The table lists the distance to the site's neighbours and change in volume per atom of 13 point defects in crystals that contain gallium. All values were calculated with LDA in CP2K.

| crystal | crystal structure | defect | mean distance to neighbours (Å) | change in volume (%) |
|---|---|---|---|---|
| Al5GaN6 | Cm | 16.7% C | 1.9720 | 2.58 |
| Al3GaIn2Sb6 | Cm | 16.7% Te | 2.8226 | 2.03 |
| GaInAs2 | P-4m2 | 25% Sn | 2.6351 | 1.67 |
| Al3GaP4 | P-43m | Hg-doped, cell of 32 atoms | 2.4884 | 1.11 |
| GaInSb2 | P3m1 | Pb-doped, cell of 36 atoms | 2.8545 | 0.89 |
| AlGaInAs3 | P3m1 | 11.1% Si | 2.4259 | 0.36 |
| GaAl3As4 | C2/m | 6.25% Se, −1.2% biaxial strain in the (11-20) plane | 2.7007 | 0.15 |
| AlGa3Sb4 | P3m1 | 6.25% Sn | 2.5762 | -0.18 |
| GaN | Cmc2_1 | Al-doped, +1.2% biaxial strain in the (11-20) plane, cell of 32 atoms | 1.8920 | -0.30 |
| GaIn5As3N3 | P31m | 6.67% Ge | 2.4646 | -0.35 |
| GaIn2Sb2As | Imm2 | 10% Cd | 2.7050 | -0.42 |
| Ga3InTe2Se2 | P3m1 | Sb-doped, cell of 32 atoms | 2.5906 | -1.02 |
| Ga2TeS | P-6m2 | 25% Zn, +1.5% biaxial strain in the (0001) plane | 2.5037 | -1.41 |

There is no clear link between the distance to the site's neighbours and the change in volume per atom here. Among the crystals, 6 contain aluminium. On average, their change in volume per atom is 1.01 %. The remaining crystals average -0.13 %.